### Calculated density, lattice parameter a and band gap for crystals of space group I-4 that contain oxygen

The table lists 14 crystals of space group I-4 that contain oxygen with their density, lattice parameter a and band gap. We calculated these values with LDA, using VASP. Unlike the other columns, the mean atomic mass comes from the formula.

\begin{tabular}{lrrrr}
\hline
crystal & density (g/cm³) & a (Å) & mean atomic mass (u) & band gap (eV) \\
\hline
SrHfTiPbO6 & 8.3 & 5.5680 & 61.72 & 2.451 \\
BaSrAgSbO6 & 6.8 & 5.4682 & 55.06 & 0.896 \\
ZrHf2TiO8 & 8.2 & 4.9645 & 52.01 & 3.368 \\
Zr2HfTiO8 & 7.0 & 4.9762 & 44.73 & 3.353 \\
Ca2WMoO8 & 5.5 & 5.1562 & 40.66 & 3.520 \\
YNbGe2O8 & 6.1 & 4.8334 & 37.92 & 2.917 \\
SrCaZrTiO6 & 5.0 & 5.4873 & 36.28 & 2.876 \\
Zr2SiGeO8 & 5.8 & 4.7777 & 34.26 & 4.141 \\
YTi2NbO8 & 5.3 & 4.9102 & 33.79 & 2.455 \\
BeTeO4 & 4.0 & 4.8568 & 33.43 & 2.608 \\
YNbSi2O8 & 5.2 & 4.7077 & 30.50 & 2.804 \\
BeSeO4 & 3.4 & 4.5995 & 25.33 & 4.161 \\
BAsO4 & 3.7 & 4.4540 & 24.95 & 4.482 \\
BeSO4 & 2.6 & 4.4297 & 17.51 & 7.055 \\
\hline
\end{tabular}

Crystals with a larger lattice parameter a tend to have a smaller band gap. The trend is not strict. Compare Ca2WMoO8 with YNbSi2O8. The lattice parameter a is larger for Ca2WMoO8 (5.1562 Å against 4.7077 Å). The band gap is larger for Ca2WMoO8 (3.520 eV against 2.804 eV).